## Crystals that contain niobium compared by bulk modulus, elastic constant C44 and formation energy

Listed are 18 crystals that contain niobium together with their bulk modulus, elastic constant C44 and formation energy. The values were calculated in SIESTA 5.4.2 with PBEsol.

| crystal | structure | bulk modulus (GPa) | C44 (GPa) | formation energy (eV/atom) |
|---|---|---|---|---|
| Nb2SiN | P4/mmm | 209 | 66.8 | -0.36 |
| NbCu3Te3Se | R3m | 35 | 21.2 | -0.19 |
| Zr2NbO6 | P-3m1 | 262 | 136.8 | -3.30 |
| NbVC2 | P4/mmm | 319 | 180.9 | -0.54 |
| NbAu3Te3Se | R3m | 29 | 16.0 | -0.10 |
| NbP | WC type | 200 | 196.8 | -1.10 |
| ZrNbCN | P4/mmm | 291 | 147.7 | -1.37 |
| Cs2TaNbO6 | Fm-3m | 191 | 119.9 | -2.59 |
| HfNbN2 | P-6m2 | 306 | 151.1 | -1.83 |
| NbN | WC type | 341 | 232.9 | -1.56 |
| TiNb2MoN4 | P3m1 | 334 | 235.2 | -1.46 |
| NbAlO4 | I-4m2 | 181 | 50.4 | -2.84 |
| TaNb | CsCl type | 198 | 50.2 | 0.00 |
| NbMo | CsCl type | 236 | 67.2 | -0.13 |
| Nb3Au | Pm-3n | 206 | 50.3 | -0.11 |
| Ba2YNbO6 | Fm-3m | 146 | 69.8 | -3.34 |
| Nb3Pt | Pm-3n | 228 | 64.8 | -0.42 |
| BaNbO3 | cubic perovskite | 187 | 85.4 | -3.18 |

With 341 GPa, NbN shows the highest bulk modulus of the set, while NbAu3Te3Se, with 29 GPa, shows the lowest. Taken as a whole, the data suggest that a higher elastic constant C44 is usually accompanied by a higher bulk modulus. The tendency does not hold for Cs2TaNbO6 and Nb3Pt. With an elastic constant C44 of 119.9 GPa, Cs2TaNbO6 exceeds Nb3Pt (64.8 GPa) in this respect, but its bulk modulus of 191 GPa is lower than that of Nb3Pt, which is 228 GPa. The calculations do not show that every one of these crystals can be produced, and a number of them are purely hypothetical.